# Computed Fermi velocity and density of states near the Fermi level for crystals of space group P3m1

We calculated the Fermi velocity and density of states near the Fermi level of 9 crystals of space group P3m1 with LDA in FLEUR MaX-R8.1, and the results are listed below. For the geometry, we relied on structures that had already been relaxed with PBEsol. Unlike the other columns, the mean atomic mass needs no calculation: it comes straight from the formula.

```
crystal   mean atomic mass (u)  mean Fermi velocity (×10⁵ m/s)  DOS within 0.2 eV of the Fermi level (states/eV per atom)
HfNbCN                   74.35                             4.8                                                      0.176
InAgAu2                 154.16                            10.4                                                      0.246
AlCuAg2                  76.57                             8.6                                                      0.284
InCuAuPd                120.44                             8.1                                                      0.327
CdSiBi2                 139.61                             4.3                                                      0.463
RuWN2                    78.23                             3.7                                                      0.563
TiMoC                    51.94                             2.1                                                      0.646
TiTaN2                   64.21                             2.8                                                      0.708
Fe2CoNi                  57.33                             2.1                                                      1.762
```

On the whole, crystals with a higher density of states near the Fermi level have a lower Fermi velocity, though not every pair follows this. Not every crystal fits, though. AlCuAg2 has a higher density of states near the Fermi level than HfNbCN (0.284 states/eV per atom against 0.176 states/eV per atom), yet a higher Fermi velocity (8.6 ×10⁵ m/s against 4.8 ×10⁵ m/s).